**Calculated minimum direct gaps for crystals that contain oxygen**

This entry gives minimum direct gaps for 16 crystals that contain oxygen. The values come from AM05 calculations in SIESTA 5.4.2. Structures were relaxed with PBE before these calculations. Mean atomic mass comes from the formula alone, not from the calculations.

| crystal | structure | mean atomic mass (u) | minimum direct gap (eV) |
|---|---|---|---|
| TaFeO4 | P2_1/c | 50 | 0.52 |
| SrSnO3 | Imma | 51 | 1.47 |
| Li2PdO2 | Immm | 30 | 1.61 |
| LuNbO4 | P-4m2 | 55 | 1.88 |
| ScNbO4 | P-4m2 | 34 | 2.03 |
| NbAlO4 | P-4m2 | 31 | 2.07 |
| Mg3ZnO4 | R3m | 25 | 2.42 |
| Ga2O3 | R-3c | 37 | 2.45 |
| LiNbO3 | R-3c | 30 | 2.51 |
| TaNbO5 | Pmc2_1 | 51 | 2.54 |
| LuNbO4 | P2/c | 55 | 3.53 |
| ZrO2 | Pca2_1 | 41 | 3.83 |
| TiSi2O6 | C222 | 22 | 4.10 |
| HfO2 | I4_1/amd | 70 | 4.52 |
| AlPbH2O2F3 | P-1 | 36 | 4.65 |
| HfSi2O6 | C222 | 37 | 5.27 |

- The largest minimum direct gap is that of HfSi2O6, at 5.27 eV. The smallest minimum direct gap is that of TaFeO4, at 0.52 eV.
- There is no clear link between mean atomic mass and minimum direct gap here.
- For TaFeO4 and TaNbO5, the mean atomic mass is close (50 u, 51 u). The minimum direct gap is 0.52 eV for TaFeO4 and 2.54 eV for TaNbO5.